Using SevenNet with SevenNet-l3i5, we computed the defect formation energy and outward shift of the neighbours of 10 point defects in crystals that contain germanium, and the table reports the results.

| crystal | crystal structure | defect | defect formation energy (eV) | mean outward shift of neighbours (Å) |
|---|---|---|---|---|
| Si4GeSn | Imm2 | Si vacancy (next to 2 Si and 2 Sn), cell of 29 atoms | 1.013 | −0.46 |
| SiGe4Sn3 | P3m1 | Sn vacancy (site 3 of 3), cell of 31 atoms | 1.227 | −0.36 |
| Ge2TeS | Cm | Te vacancy, cell of 35 atoms | 1.665 | −0.32 |
| SiGe | Pmc2_1 | Si vacancy (next to 3 Ge and 1 Si), cell of 23 atoms | 1.984 | −0.28 |
| GeSnO4 | Pnc2 | O vacancy (next to 2 Ge and 1 Sn), cell of 23 atoms | 3.918 | 0.01 |
| GeSn3O8 | Immm | O vacancy (site 1 of 3), cell of 23 atoms | 3.960 | 0.00 |
| HfTi2GeO8 | P2/m | Ge-on-Ti antisite, cell of 24 atoms | 4.449 | −0.04 |
| HfGeO4 | I4_1/a | Ge-on-Hf antisite, cell of 24 atoms | 8.107 | −0.03 |
| Si5GeN8 | I-4 | Si vacancy (site 1 of 2), cell of 27 atoms | 9.841 | 0.24 |
| TiGeO4 | Cmmm | Ge vacancy, cell of 23 atoms | 10.253 | 0.19 |

- The defect formation energy and the outward shift of the neighbours broadly rise together: a higher defect formation energy usually goes with a larger outward shift of the neighbours.
- Compared with the O vacancy in GeSnO4, the Ge-on-Ti antisite in HfTi2GeO8 has a higher defect formation energy (4.449 eV versus 3.918 eV) but an outward shift of the neighbours that is smaller (−0.04 Å versus 0.01 Å), contrary to the general tendency.
- The defect formation energy ranges from 1.013 eV for the Si vacancy in Si4GeSn to 10.253 eV for the Ge vacancy in TiGeO4.

Defect energies are for neutral defects, with atoms exchanged with the pure elements.